We calculate the band gap and ionisation energy of 15 films that contain sulfur with LDA, using GPAW, and collect the results below. The crystal structures come from an earlier relaxation with PBEsol.

<table>
<tr><th>crystal</th><th>crystal structure</th><th>film</th><th>band gap (eV)</th><th>ionisation energy (eV)</th></tr>
<tr><td>MgCdS2(11-20)</td><td>P3m1</td><td>4.1 Å</td><td>2.92</td><td>6.729</td></tr>
<tr><td>Na2LiH3S3(100)</td><td>–</td><td>11 Å, Li at the surface</td><td>2.78</td><td>5.912</td></tr>
<tr><td>ZnS(11-20)</td><td>wurtzite</td><td>7.6 Å</td><td>2.60</td><td>6.405</td></tr>
<tr><td>ZnBeTeS(010)</td><td>Cm</td><td>7.7 Å</td><td>2.51</td><td>5.922</td></tr>
<tr><td>Zn3SeS2(11-20)</td><td>P3m1</td><td>7.7 Å</td><td>2.14</td><td>6.120</td></tr>
<tr><td>Zn2SeS(11-20)</td><td>R3m</td><td>5.8 Å</td><td>2.07</td><td>6.029</td></tr>
<tr><td>HfSO(001)</td><td>P2_13</td><td>8.4 Å</td><td>2.01</td><td>5.421</td></tr>
<tr><td>CdZnS2(11-20)</td><td>R3m</td><td>7.9 Å</td><td>1.91</td><td>6.298</td></tr>
<tr><td>CdS(110)</td><td>zinc blende</td><td>6.2 Å</td><td>1.61</td><td>6.073</td></tr>
<tr><td>HfSnS3(010)</td><td>Pnma</td><td>7.4 Å</td><td>1.51</td><td>6.145</td></tr>
<tr><td>CdPbS2(100)</td><td>Pmn2_1</td><td>7.7 Å</td><td>1.50</td><td>5.479</td></tr>
<tr><td>CdHgTeS(11-20)</td><td>P3m1</td><td>6.6 Å</td><td>1.33</td><td>5.767</td></tr>
<tr><td>SnS(010)</td><td>Pnma</td><td>4.0 Å</td><td>1.15</td><td>5.370</td></tr>
<tr><td>Pb2SeS(110)</td><td>P4mm</td><td>12.3 Å</td><td>1.00</td><td>4.574</td></tr>
<tr><td>GaCuS2(11-20)</td><td>P3m1</td><td>5.6 Å</td><td>0.89</td><td>5.568</td></tr>
</table>

A larger band gap usually goes with a higher ionisation energy in this set. The trend fails for Na2LiH3S3(100) against CdZnS2(11-20): Na2LiH3S3(100) leads in band gap (2.78 eV against 1.91 eV), but its ionisation energy is lower (5.912 eV against 6.298 eV).

HfSnS3(010) and ZnBeTeS(010) form another counterexample. ZnBeTeS(010) carries the larger band gap of the two, 2.51 eV to 1.51 eV, yet ZnBeTeS(010) ends up with a lower ionisation energy, 5.922 eV versus 6.145 eV. At 6.729 eV, the ionisation energy of MgCdS2(11-20) is the highest in the set. Pb2SeS(110) has the lowest, 4.574 eV.